Here we give the maximum atomic spin moments for 10 crystals that contain iron. These are calculated values, obtained with r2SCAN in VASP 6.6.1. All calculations start from structures previously relaxed with PBE+U. Keep in mind that the mean atomic mass is taken from the formula and is not an output of the calculations.

| crystal | structure | max. spin moment of an atom (μB) | mean atomic mass (u) |
|---|---|---|---|
| NaFe3Ir4O12 | Immm | 3.94 | 58 |
| CsFe2Ag2F7 | I4/mmm | 3.68 | 49 |
| Cs2MnFeF6 | R3m | 4.61 | 49 |
| Cd2FeSiO5 | P4/nmm | 3.67 | 43 |
| VFeRuO6 | P4_2nm | 4.05 | 34 |
| Li2HfFeF8 | I-4 | 3.73 | 33 |
| Mg4InFeO7 | P6_3/mmc | 4.13 | 29 |
| K2MnFeF8 | P2_1/c | 4.26 | 28 |
| Na2ScFeF7 | Imma | 3.69 | 25 |
| Na2FeS2O6 | C2/m | 3.65 | 24 |

The largest maximum atomic spin moment in the table, 4.61 μB, is found for Cs2MnFeF6. At the other end, Na2FeS2O6 has the smallest maximum atomic spin moment, 3.65 μB. We see no consistent pattern linking mean atomic mass to maximum atomic spin moment among these crystals.